Distance to the site's neighbours and change in volume per atom of antimony-doped crystals that contain selenium

The distance to the site's neighbours and change in volume per atom of 9 antimony-doped crystals that contain selenium were calculated with SevenNet-l3i5 in SevenNet and are gathered in the table that follows.

```
crystal      crystal structure                      defect  mean distance to neighbours (Å)  change in volume (%)
Zn2Hg2SeS3                P3m1  Sb-doped, cell of 32 atoms                            2.634                   2.5
ZnCu2SiSe4                 I-4  Sb-doped, cell of 32 atoms                            2.638                   2.7
Mg4P2Se                 P4/mmm  Sb-doped, cell of 28 atoms                            2.792                   2.0
Cu2ZnSnSe4                 I-4  Sb-doped, cell of 32 atoms                            2.802                   4.2
ZnCd5Te5Se                P3m1  Sb-doped, cell of 36 atoms                            2.811                   0.0
Mg6Se5S                   C2/m  Sb-doped, cell of 48 atoms                            2.879                   1.8
Mg3Pb4Se4S3                R3m  Sb-doped, cell of 42 atoms                            3.046                   1.3
Sn2Pb4Te5Se               P3m1  Sb-doped, cell of 36 atoms                            3.069                   0.0
Pb4SeS3                   Pmmm  Sb-doped, cell of 32 atoms                            3.100                   0.6
```

Crystals with a larger distance to the site's neighbours tend to have a smaller change in volume per atom, though the trend is not strict. Compare Sb-doped Cu2ZnSnSe4 with Sb-doped Zn2Hg2SeS3. The former has the larger distance to the site's neighbours, 2.802 Å against 2.634 Å, but its change in volume per atom is larger, 4.2 % against 2.5 %. A near match in distance to the site's neighbours (2.792 Å for Sb-doped Mg4P2Se, 2.802 Å for Sb-doped Cu2ZnSnSe4) does not carry over to the change in volume per atom, which is 2.0 % for Sb-doped Mg4P2Se and 4.2 % for Sb-doped Cu2ZnSnSe4.